# Crystals that contain indium: density and mean nearest-neighbour distance

In this section we turn to 17 crystals that contain indium, whose density and mean nearest-neighbour distance were calculated with GFN1-xTB using tblite and are set out in the table below. The mean atomic mass in the table is not a result of the calculations but follows directly from the chemical formula.

| crystal | density (g/cm³) | mean atomic mass (u) | mean nearest-neighbour distance (Å) |
|---|---|---|---|
| In5As4P (R3m) | 5.41 | 90.5 | 2.614 |
| In8SbAsP6 (Cm) | 4.90 | 81.3 | 2.594 |
| Ga2InAs3 (C222_1) | 5.48 | 79.8 | 2.475 |
| In4AsP3 (Cc) | 4.83 | 78.4 | 2.587 |
| InP (zinc blende) | 4.54 | 72.9 | 2.587 |
| InP (WC type) | 5.82 | 72.9 | 2.757 |
| In4AsN3 (Amm2) | 6.16 | 72.0 | 2.281 |
| Ga3InSbP3 (Pmm2) | 4.60 | 67.3 | 2.467 |
| GaInP2 (Pmc2_1) | 4.25 | 61.6 | 2.452 |
| GaInP2 (Amm2) | 4.25 | 61.6 | 2.461 |
| Al3In5P8 (R3m) | 3.82 | 56.4 | 2.484 |
| AlGa4In3P8 (Pm) | 3.98 | 56.1 | 2.430 |
| Al3InAs2P2 (C2) | 3.76 | 50.9 | 2.394 |
| Al3InAs2P2 (I2_12_12_1) | 3.76 | 50.9 | 2.402 |
| AlGa2InP4 (P-42m) | 3.68 | 50.6 | 2.419 |
| Al3InAsP3 (Cm) | 3.35 | 45.5 | 2.402 |
| Al3InP4 (P-43m) | 2.93 | 40.0 | 2.427 |

The largest mean nearest-neighbour distance in the table belongs to InP (WC type) and the smallest to In4AsN3, the two values being 2.757 Å and 2.281 Å. The mean nearest-neighbour distance and the mean atomic mass tend to go together: where the mean nearest-neighbour distance is larger, the mean atomic mass is mostly higher as well. The tendency does not hold everywhere. Compared with In4AsN3, AlGa4In3P8 has the larger mean nearest-neighbour distance (2.430 Å against 2.281 Å) but a mean atomic mass that is lower, 56.1 u against 72.0 u. With respect to mean nearest-neighbour distance, Ga2InAs3 and Al3In5P8 are almost alike, at 2.475 Å and 2.484 Å, yet the mean atomic mass is 79.8 u for the one and 56.4 u for the other.